### Elastic constant C11, static permittivity and Poisson's ratio of crystals that contain magnesium

Using VASP with PBE, we calculated the elastic constant C11, static permittivity and Poisson's ratio for 12 crystals that contain magnesium. The table shows what came out.

```
crystal,structure,C11 (GPa),static relative permittivity,Poisson's ratio
MgGeN2,R-3m,425,24,0.195
Mg2TiSiO6,R3,356,15,0.267
Mg2HfGeO6,R3,284,14,0.280
Mg2ZnCdO4,P4mm,259,25,0.321
Mg2SiSnN4,I-4,219,10,0.272
MgIn2O4,spinel,189,10,0.305
Mg2GeO4,P-3m1,161,9,0.267
MgSc4ZnN4F4,F-43m,136,13,0.313
Mg3Zn2CdS6,P3m1,94,8,0.335
MgZnCdS3,P3m1,91,9,0.338
Mg2PI,P3m1,90,14,0.315
MgTe,zinc blende,44,8,0.337
```

The Poisson's ratio spans from 0.195 for MgGeN2 to 0.338 for MgZnCdS3. Crystals with a higher Poisson's ratio mostly have a lower elastic constant C11. Mg2ZnCdO4 and Mg2GeO4 go against this. Although Mg2ZnCdO4 has the higher Poisson's ratio of the two, 0.321 against 0.267, its elastic constant C11 is higher, 259 GPa against 161 GPa. Among the crystals that contain germanium, 3 in all, the mean Poisson's ratio is 0.247, while the remaining crystals average 0.311.